The bulk modulus, volume per atom and density of crystals of space group P3m1 that contain nitrogen from calculation

The following table reports calculated values of the bulk modulus, volume per atom and density for 9 crystals of space group P3m1 that contain nitrogen, obtained at the PBE level in VASP 6.6.1.

| crystal | bulk modulus (GPa) | volume per atom (Å³) | density (g/cm³) |
|---|---|---|---|
| B4AsPN2 | 196 | 9.4 | 3.927 |
| GaAlN2 | 183 | 11.2 | 4.623 |
| ScAl2GaN4 | 169 | 11.9 | 3.922 |
| ScAlGa2N4 | 163 | 12.2 | 4.553 |
| Al2Ga2PN3 | 140 | 13.2 | 4.198 |
| Al2AsN | 97 | 16.3 | 3.634 |
| Ga3As2N | 73 | 19.6 | 5.259 |
| HgSiSbN | 60 | 22.3 | 6.794 |
| In2SbN | 51 | 24.9 | 6.089 |

Of the crystals in the table, B4AsPN2 has the highest bulk modulus, at 196 GPa, while In2SbN has the lowest, at 51 GPa. Sorted by bulk modulus, the crystals appear in exactly the opposite sequence to the one they take when sorted by volume per atom. Averaged over the 5 crystals that contain aluminium, the bulk modulus is 150 GPa, while the other crystals average 95 GPa.

It should be kept in mind that such calculations cannot establish whether every one of these crystals can actually be made, and some are known only on paper.